### Calculated formation energy, volume per atom and minimum direct gap of crystals of space group Pm-3m

The table lists the formation energy, volume per atom and minimum direct gap of 12 crystals of space group Pm-3m, calculated with r2SCAN in VASP.

```
crystal   formation energy (eV/atom)  volume per atom (Å³)  minimum direct gap (eV)
Ca4Te3S                      -1.9741                  30.5                      2.1
Ba3GeSe4                     -1.6441                  34.3                      1.4
Ca3AsCl3                     -2.3027                  27.2                      2.2
Sr4Te3S                      -2.0764                  35.5                      2.3
Sn3PbTe4                     -0.3212                  33.0                      0.2
ZrHf3O8                      -3.8197                  10.7                      4.0
Sr3BiAs                      -1.0776                  40.2                      0.2
Ag4Br3Cl                     -0.5572                  23.5                      3.3
Ba3CaBr8                     -2.5738                  36.3                      4.4
ScAl3N4                      -1.5064                   9.2                      2.6
Pb4TeSe3                     -0.6060                  31.0                      0.5
Ba3CaF8                      -4.1839                  18.1                      6.7
```

- A higher formation energy tends to go with a smaller minimum direct gap in this table.
- Counter to this tendency, the minimum direct gap of Ag4Br3Cl (3.3 eV) is larger than that of Ca4Te3S (2.1 eV), even though the formation energy of Ag4Br3Cl is higher (-0.5572 eV/atom vs -1.9741 eV/atom).
- The 3 crystals that contain barium have a mean minimum direct gap of 4.2 eV, the others a mean of 1.9 eV.